### Band gaps of crystals of space group Pnma that contain phosphorus

We calculate the band gaps of 6 crystals of space group Pnma that contain phosphorus with LAK, running VASP 6.6.1, and collect the results in this table. The crystal structures come from an earlier relaxation with r2SCAN. The formula alone fixes the mean atomic mass, so this column is not a calculated result.

| crystal | mean atomic mass (u) | band gap (eV) |
|---|---|---|
| CoWP | 91.25 | 0.00 |
| Cs2PO3F | 51.97 | 5.12 |
| CoP | 44.95 | 0.00 |
| MgCuP | 39.61 | 0.26 |
| CsKPO3F | 38.57 | 5.30 |
| K2PO3F | 25.17 | 5.14 |

Cs2PO3F and K2PO3F have nearly the same band gap (5.12 eV and 5.14 eV) but clearly different mean atomic masses (51.97 u and 25.17 u). A larger band gap generally goes with a lower mean atomic mass in this table.

Cs2PO3F and CoP run against this tendency: Cs2PO3F has the larger band gap (5.12 eV against 0.00 eV), yet its mean atomic mass is higher (51.97 u against 44.95 u). The 3 crystals that contain oxygen have a mean band gap of 5.19 eV. The others average 0.09 eV.